Table of maximum atomic spin moments for crystals that contain gadolinium

SCAN calculations in VASP 6.6.1 gave the maximum atomic spin moments listed here for 7 crystals that contain gadolinium. Relaxation of the structures had been done with PBEsol, ahead of the calculations listed here. The mean atomic mass came from the formula, not from the calculations.

```
crystal       structure  mean atomic mass (u)  max. spin moment of an atom (μB)
GdCd          CsCl type                   135                              7.13
GdZn2       cubic Laves                    96                              7.00
GdY3Ni4Sb4        P-43m                    95                              6.93
Gd2SeO2           P-3m1                    85                              6.84
GdCo5            P6/mmm                    75                              6.72
GdTaO4             P2/c                    67                              6.83
Gd2Mo2O7          Fd-3m                    56                              6.84
```

At the top of the range in maximum atomic spin moment stood GdCd with 7.13 μB, and at the bottom GdCo5 with 6.72 μB. In most pairs of crystals, the one with the higher mean atomic mass also had the larger maximum atomic spin moment. Against this tendency, GdCo5 had a higher mean atomic mass than Gd2Mo2O7 (75 u and 56 u) but a smaller maximum atomic spin moment (6.72 μB and 6.84 μB).